Effective electron mass and minimum optical phonon frequency across crystals that contain oxygen

For 8 crystals that contain oxygen, effective electron mass and minimum optical phonon frequency were calculated with PBE, using SIESTA 5.4.2. The results are tabulated below. Mean atomic mass follows directly from composition and needs no calculation.

| crystal | structure | electron mass (mₑ) | mean atomic mass (u) | min. optical phonon at Γ (cm⁻¹) |
|---|---|---|---|---|
| ScAlO3 | R3c | 3.3 | 24 | 229.1 |
| CaSc2SnO6 | R-3 | 0.7 | 34 | 154.3 |
| Na2MoSnO6 | R-3 | 0.6 | 36 | 71.0 |
| Sc2CdO4 | spinel | 0.3 | 38 | 119.0 |
| LiBiO3 | R-3 | 0.3 | 53 | 82.5 |
| ZrHfO4 | P-4m2 | 0.9 | 56 | 42.7 |
| ZrHf2O6 | C222 | 0.6 | 60 | -40.4 |
| CaSnBi2O6 | R-3 | 0.6 | 67 | 95.3 |

In most pairs of crystals, the one with the higher minimum optical phonon frequency has the lower mean atomic mass. CaSnBi2O6 and Na2MoSnO6 break the pattern. Minimum optical phonon frequency: 95.3 cm⁻¹ for CaSnBi2O6, 71.0 cm⁻¹ for Na2MoSnO6. Mean atomic mass: 67 u for CaSnBi2O6, 36 u for Na2MoSnO6, so the mean atomic mass of CaSnBi2O6 is higher. For the 3 crystals that contain scandium, the mean minimum optical phonon frequency comes to 167.5 cm⁻¹. The other crystals give 50.2 cm⁻¹. Negative entries in the phonon table stand for imaginary frequencies. Where one appears, the structure is not stable in this form.